The ionisation energy and electron affinity in this table were calculated for 9 films that contain sulfur with PBE+D3. The calculations were run in SIESTA.

```
crystal,crystal structure,film,ionisation energy (eV),electron affinity (eV)
CdSO4(100),Pmn2_1,6.6 Å,7.43,4.8
Al2S3(10-11),R-3c,7.5 Å,6.82,4.1
CdS(110),zinc blende,12.4 Å,5.90,4.2
Cd4SeS3(010),Cm,6.4 Å,5.88,3.8
CdHgSeS(11-20),R3m,8.5 Å,5.76,4.5
CdHgTeS(11-20),R3m,8.7 Å,5.45,4.3
NaBiS2(11-20),R-3m,8.0 Å,4.60,2.9
BaAg2S2(11-20),P-3m1,8.8 Å,3.95,2.7
BaSnS2(010),P2_1/c,12.0 Å,3.61,1.8
```

The ionisation energy and the electron affinity tend to rise together: a higher ionisation energy usually comes with a larger electron affinity. Not every pair follows the pattern. For Al2S3(10-11) and CdHgSeS(11-20), the ionisation energies are 6.82 eV and 5.76 eV, so Al2S3(10-11) has the higher ionisation energy, yet the electron affinities are 4.1 eV and 4.5 eV, and the electron affinity of Al2S3(10-11) is the smaller one.

At 4.8 eV, the electron affinity of CdSO4(100) is the largest listed here. The smallest value, 1.8 eV, is that of BaSnS2(010). For the 5 crystals in the table that contain cadmium, the mean electron affinity comes to 4.3 eV. The remaining crystals have a mean of 2.9 eV.